# Table of density of states near the Fermi level and substitution energy for point defects in crystals that contain lanthanum

For 10 point defects in crystals that contain lanthanum I ran PBEsol calculations in Quantum ESPRESSO. The table shows the resulting density of states near the Fermi level and substitution energy.

```
crystal,crystal structure,defect,DOS within 0.4 eV of the Fermi level (states/eV per atom),substitution energy (eV)
La,fcc,"Sr-doped, cell of 36 atoms",1.534,0.394
LaHg,P4/mmm,"Ga-doped, +3% biaxial strain in the (001) plane, cell of 32 atoms",1.102,0.026
LaZn,CsCl type,"Al-doped, cell of 32 atoms",0.912,-0.132
LaNi2Ge2,I4/mmm,"Fe-doped, cell of 25 atoms",0.758,0.631
LaRuSi,P4/nmm,"Fe-doped, cell of 24 atoms",0.686,0.640
LaCu2,P6/mmm,"Na-doped, cell of 36 atoms",0.630,1.759
LaSn3,Cu3Au type,"Sb-doped, cell of 32 atoms",0.576,-0.045
LaO,rock salt,"N-doped, cell of 32 atoms",0.439,2.655
LaPd2Sb2,P4/nmm,"Y-doped, cell of 30 atoms",0.395,0.842
La2TiMoN4,P-6m2,"C-doped, cell of 32 atoms",0.232,2.665
```

C-doped La2TiMoN4 has the highest substitution energy in the table at 2.665 eV, and Al-doped LaZn has the lowest substitution energy at -0.132 eV. The substitution energy and the density of states near the Fermi level run against each other fairly well: a higher substitution energy mostly means a lower density of states near the Fermi level, with some exceptions. It doesn't hold for every pair. For Fe-doped LaNi2Ge2 I get a substitution energy of 0.631 eV and a density of states near the Fermi level of 0.758 states/eV per atom, for Sb-doped LaSn3 a substitution energy of -0.045 eV and a density of states near the Fermi level of 0.576 states/eV per atom, so Fe-doped LaNi2Ge2 has the higher substitution energy but its density of states near the Fermi level is higher. Likewise, Sr-doped La has a higher substitution energy than Al-doped LaZn (0.394 eV compared with -0.132 eV), and still its density of states near the Fermi level is higher, at 1.534 states/eV per atom compared with 0.912 states/eV per atom.

I treated the defects as neutral and took the pure elements as the reference for exchanged atoms.